### Computed ionisation energy, electron affinity and band gap for a set of sheets that contain selenium

For 8 sheets that contain selenium, we report the ionisation energy, electron affinity and band gap as obtained from calculations with revTPSS, run in VASP 6.6.1. Structural relaxation was done in a separate, earlier step with PBE+D3(BJ), and the values here were computed on the resulting structures.

| crystal | form | ionisation energy (eV) | electron affinity (eV) | band gap (eV) |
|---|---|---|---|---|
| MoSe2 | 4 layers | 5.00 | 4.157 | 0.85 |
| WMoSe4 | 2 layers | 5.08 | 3.939 | 1.14 |
| Ga3In3Te2Se4 | single layer | 5.58 | 3.984 | 1.60 |
| WSe2 | 2 layers | 5.00 | 3.719 | 1.28 |
| HfSe2 | parallel, Se over a deeper Se | 5.55 | 5.096 | 0.45 |
| Zr2Se3S | single layer | 5.76 | 5.285 | 0.48 |
| GeSn2Se6 | single layer | 5.89 | 5.455 | 0.43 |
| InSe | 2 layers | 5.75 | 4.529 | 1.22 |

The ionisation energies and electron affinities in the table broadly rise together, so that a crystal with a higher ionisation energy usually also has a larger electron affinity. An example that runs the other way is WMoSe4, whose ionisation energy of 5.08 eV is higher than the 5.00 eV of MoSe2, while its electron affinity, 3.939 eV, is smaller than the 4.157 eV found for MoSe2. A close match in ionisation energy does not imply a close match in electron affinity, as the comparison of Ga3In3Te2Se4 and HfSe2 shows: their ionisation energies are 5.58 eV and 5.55 eV, their electron affinities 3.984 eV and 5.096 eV.